The following table brings together 19 point defects in crystals that contain arsenic, with change in volume per atom and distance to the site's neighbours for each, as calculated with GFN1-xTB in the program tblite.

| crystal | crystal structure | defect | change in volume (%) | mean distance to neighbours (Å) |
|---|---|---|---|---|
| InAs | zinc blende | 3.7% Si | -0.80 | 2.32 |
| In5As2P3 | Imm2 | Sn-doped, cell of 30 atoms | -0.27 | 2.56 |
| AlGa4As2P3 | Imm2 | 12.5% Ge | 1.19 | 2.52 |
| AlInAsP | P3m1 | Ga-doped, cell of 36 atoms | 0.21 | 2.48 |
| Al3As2P | I-4m2 | Ge-doped, cell of 30 atoms | 1.18 | 2.58 |
| Al4AsP3 | Amm2 | S-doped, cell of 48 atoms | 1.14 | 2.42 |
| Al5Ga3AsP7 | R3m | Zn-doped, cell of 48 atoms | 0.25 | 2.53 |
| Al2Ga3As5 | R3m | Te-doped, cell of 30 atoms | 3.52 | 2.71 |
| AlAs | zinc blende | In-doped, cell of 32 atoms | 1.19 | 2.67 |
| GaIn2As2P | P3m1 | Pb-doped, cell of 24 atoms | 2.03 | 2.69 |
| Ga2AsP | R3m | 25% Te | 6.44 | 2.75 |
| BAs | zinc blende | 3.7% Te | 0.86 | 2.21 |
| Al2Ga3SbAs4 | R3m | Pb-doped, cell of 30 atoms | 2.29 | 2.80 |
| Ga4As3P | R3m | Zn-doped, −0.5% biaxial strain in the (0001) plane, cell of 32 atoms | 0.28 | 2.51 |
| In5AsP4 | R3m | 25% S | 2.01 | 2.62 |
| In3AsP2 | P3m1 | 16.7% Zn | -1.00 | 2.55 |
| AlGa2As2P | Cm | 16.7% Cd, −1% biaxial strain in the (001) plane | 1.25 | 2.62 |
| Al2InAsP2 | Cm | 12.5% Se | 2.16 | 2.59 |
| Al2Ga3As2P3 | Cm | 25% Mg | 0.60 | 2.51 |

Broadly speaking, a larger distance to the site's neighbours goes hand in hand with a larger change in volume per atom in this table. The comparison between In3AsP2 with 16.7% Zn and BAs with 3.7% Te breaks the pattern. The distance to the site's neighbours is 2.55 Å for In3AsP2 with 16.7% Zn and 2.21 Å for BAs with 3.7% Te, but the change in volume per atom of In3AsP2 with 16.7% Zn, -1.00 %, is smaller than the 0.86 % found for BAs with 3.7% Te. Another counterexample comes from Sn-doped In5As2P3 and S-doped Al4AsP3. Although Sn-doped In5As2P3 has a larger distance to the site's neighbours (2.56 Å versus 2.42 Å), its change in volume per atom is smaller than that of S-doped Al4AsP3, at -0.27 % against 1.14 %.